Crystals of three elements and their calculated shear modulus, volume per atom and elastic constant C12

Below, shear modulus, volume per atom and elastic constant C12 for 12 crystals of three elements. All of it was calculated in VASP 6.6.1 at the PBEsol level.

```
crystal      structure  shear modulus (GPa)  volume per atom (Å³)  C12 (GPa)
ZnFe3C           Pm-3m               118.53                10.353        129
MgInNi2        Heusler                43.37                14.181        112
InAuO2            R-3m                34.13                14.666         82
Ta2Al3Pt          R-3m               122.51                15.307         98
TiAlAg            P3m1                36.77                16.207        100
VOsSb     half-Heusler                54.35                18.154        156
SrPd2Ge2        I4/mmm                33.90                19.465         40
Cu3PSe4          P-43m                23.58                20.209         64
Lu2MgGa        Heusler                34.05                21.864         54
Cd2TeS           I-42d                15.55                29.131         44
ZnSnSb2          I-42d                23.66                31.079         37
RbKS            P4/nmm                 7.99                32.636          5
```

As the shear modulus goes up, the volume per atom mostly goes down. The trend fails for VOsSb and InAuO2. VOsSb leads in shear modulus, 54.35 GPa to 34.13 GPa, and yet its volume per atom of 18.154 Å³ is larger than the 14.666 Å³ of InAuO2. RbKS has the largest volume per atom in the table, 32.636 Å³, while ZnFe3C has the smallest, 10.353 Å³.